Table of Fermi velocities for crystals of three elements

This table gives calculated Fermi velocities for 13 crystals of three elements. The method is LDA, and the program is Quantum ESPRESSO. The crystal structures had been relaxed with PBE+D3(BJ) before these calculations. The mean atomic mass is not a calculated result. It follows directly from the formula.

```
crystal          mean atomic mass (u)  mean Fermi velocity (×10⁵ m/s)
ZrTeSe (R3m)                     99.3                             2.3
ZrTeSe (P3m1)                    99.3                             4.3
HfTeS (P3m1)                    112.7                             4.0
ScAuO2 (P4mm)                    68.5                             2.2
VAsBr (P3m1)                     68.6                             2.3
Al2SbP (P-6m2)                   51.7                             5.6
AlAuO2 (P3m1)                    64.0                             1.3
TaPF (P3m1)                      77.0                             3.7
AlInO2 (P4/mmm)                  43.4                             3.2
HgSnN2 (P-6m2)                   86.8                             3.3
AlAuO2 (P4/mmm)                  64.0                             2.2
InAuO2 (P4mm)                    85.9                             5.0
B2SbN (Cmm2)                     39.3                             6.5
```

Knowing the Fermi velocity of a crystal here says little about its mean atomic mass. B2SbN has the highest Fermi velocity in the table, 6.5 ×10⁵ m/s, and AlAuO2 (P3m1) has the lowest, at 1.3 ×10⁵ m/s.